Here are 11 films with (10-10) faces with their ionisation energy, surface energy and electron affinity. None of these numbers were measured. They come from PBEsol calculations run in Quantum ESPRESSO 7.5.

\begin{tabular}{lrrrrr}
\hline
crystal & crystal structure & film & ionisation energy (eV) & surface energy (J/m²) & electron affinity (eV) \\
\hline
CdS(10-10) & wurtzite & 7.2 Å & 5.928 & 0.4 & 4.4 \\
RhAgO2(10-10) & P6\_3/mmc & 13.2 Å & 4.734 & 1.2 & 4.6 \\
Pb3SeS2(10-10) & P-3m1 & 3.7 Å & 4.357 & 0.5 & 3.6 \\
ZrHfC2(10-10) & R-3m & 3.8 Å & 3.630 & 3.0 & 3.2 \\
Sc2AlN3(10-10) & P-3m1 & 8.0 Å & 3.932 & 3.2 & 3.2 \\
CsRbCl2(10-10) & P-3m1 & 8.0 Å & 6.272 & 0.2 & 1.7 \\
HgSe(10-10) & P3\_121 & 6.1 Å & 5.315 & 0.3 & 4.6 \\
MgZn3Cd2S6(10-10) & P31m & 11.7 Å & 6.182 & 0.4 & 4.0 \\
Li2HCl(10-10) & R-3m & 5.8 Å & 5.517 & 0.2 & 1.7 \\
NbSiC2(10-10) & P6\_3mc & 5.5 Å & 5.133 & 1.8 & 5.0 \\
SrNiO3(10-10) & P6\_3mc & 13.9 Å & 4.176 & 0.6 & 3.1 \\
\hline
\end{tabular}

The surface energy and the ionisation energy tend to move in opposite directions. Where the surface energy is higher, the ionisation energy is usually lower. The tendency does not hold for MgZn3Cd2S6(10-10) and Li2HCl(10-10). With 0.4 J/m² against 0.2 J/m², MgZn3Cd2S6(10-10) has the higher surface energy, but with 6.182 eV against 5.517 eV, its ionisation energy is higher.